Calculated minimum optical phonon frequency and elastic constant C11 for crystals of space group P3m1

We ran AM05 calculations in SIESTA for 10 crystals of space group P3m1. The table shows the resulting minimum optical phonon frequency and elastic constant C11. Note the difference: the mean atomic mass is not computed. It is fixed by the formula.

```
crystal    min. optical phonon at Γ (cm⁻¹)  C11 (GPa)  mean atomic mass (u)
Hg4Se3S                              19.38      71.85                   134
Cd2TeSe                              31.34      63.32                   108
GaIn2Sb3                             32.97      77.50                   111
Zn6Se5S                              33.53     106.37                    68
Zn2HgS3                              36.89     101.91                    71
AlGaInAs3                            44.88     115.86                    73
CdCuS2                               51.98      82.16                    60
TiHgN2                               69.45     184.84                    69
WMoN2                                90.98     370.11                    77
ZnSiN2                              165.09     320.98                    30
```

Compare the minimum optical phonon frequency and elastic constant C11 columns. Mostly, where the minimum optical phonon frequency is higher, the elastic constant C11 is higher too. Take CdCuS2 and Zn6Se5S. The minimum optical phonon frequency of CdCuS2 is higher (51.98 cm⁻¹ vs. 33.53 cm⁻¹), but its elastic constant C11 is lower (82.16 GPa vs. 106.37 GPa). This goes against the trend.

Split the table into two groups. The 3 crystals that contain nitrogen have a mean elastic constant C11 of 291.98 GPa. The rest have a mean of 88.42 GPa. Of all crystals in the table, WMoN2 has the highest elastic constant C11 (370.11 GPa). Cd2TeSe has the lowest elastic constant C11 (63.32 GPa).